We calculate the density, formation energy and volume per atom of 10 crystals that contain aluminium with PBEsol, using the unnamed plane-wave code, and collect the results below. The mean atomic mass column reflects the formula of each crystal, not a computed value.

| crystal | mean atomic mass (u) | density (g/cm³) | formation energy (eV/atom) | volume per atom (Å³) |
|---|---|---|---|---|
| Al3GaIn5Sb3As6 (P31m) | 85.53 | 5.1 | -0.1742 | 27.8 |
| AlInSn4O2 (P-6m2) | 81.08 | 6.4 | -0.4110 | 21.2 |
| Al5GaIn2Sb4As4 (P1) | 76.31 | 4.6 | -0.0463 | 27.7 |
| AlFeBi2O6 (P4/mmm) | 59.68 | 9.2 | -1.6067 | 10.7 |
| AlCu8 (I4/mmm) | 59.48 | 8.5 | -0.0877 | 11.6 |
| Mn2Al (I4/mmm) | 45.62 | 6.8 | -0.2928 | 11.2 |
| TiAl3Ni2 (P4/mmm) | 41.03 | 5.2 | -0.5947 | 13.1 |
| TiAl3 (P6_3/mmc) | 32.20 | 3.5 | -0.3318 | 15.5 |
| YAl4N5 (I4/mmm) | 26.69 | 4.5 | -1.1925 | 9.9 |
| Sc2AlN3 (P-3m1) | 26.49 | 4.3 | -1.7695 | 10.2 |

The formation energy and the volume per atom mostly increase together across the table. AlCu8 and AlInSn4O2 go the other way. AlCu8 has the higher formation energy, -0.0877 eV/atom against -0.4110 eV/atom, and still its volume per atom is smaller, 11.6 Å³ against 21.2 Å³.